# The mean nearest-neighbour distance, minimum direct gap and effective electron mass of crystals that contain tellurium

What follows is a table of 12 crystals that contain tellurium with their mean nearest-neighbour distance, minimum direct gap and effective electron mass, each value calculated with PBEsol in VASP 6.6.1.

| crystal | mean nearest-neighbour distance (Å) | minimum direct gap (eV) | electron mass (mₑ) |
|---|---|---|---|
| CsTeCN (Pnma) | 1.888 | 3.0 | 0.90 |
| BeTeO4 (I-4) | 1.661 | 2.9 | 0.66 |
| Bi2TeO6 (R-3) | 2.042 | 2.7 | 0.62 |
| Na4TeO5 (P-1) | 2.094 | 2.2 | 0.43 |
| W2TeO9 (P-3m1) | 1.897 | 2.0 | 0.61 |
| La2BeAs2Te (P-6m2) | 2.569 | 1.4 | 0.66 |
| NaBiTe2 (R3m) | 2.934 | 1.2 | 0.36 |
| Pb4TeS3 (Cm) | 2.839 | 1.0 | 0.45 |
| SrAg2Te2 (P-3m1) | 2.915 | 0.8 | 0.09 |
| Bi3SbTe3S3 (Cm) | 2.811 | 0.6 | 0.18 |
| Cd6TeSe3S2 (C2) | 2.580 | 0.5 | 0.06 |
| Zn2CdHgTe4 (Cm) | 2.675 | 0.4 | 0.04 |

No crystal in the table has an effective electron mass above that of CsTeCN, which is 0.90 mₑ, or below that of Zn2CdHgTe4, which is 0.04 mₑ. The minimum direct gap follows the effective electron mass fairly well, in the sense that crystals whose effective electron mass is larger mostly have a larger minimum direct gap too. Not every pair fits, though. La2BeAs2Te has an effective electron mass of 0.66 mₑ and Na4TeO5 one of 0.43 mₑ, so La2BeAs2Te is the one with the larger effective electron mass, and still its minimum direct gap of 1.4 eV is smaller than the 2.2 eV of Na4TeO5.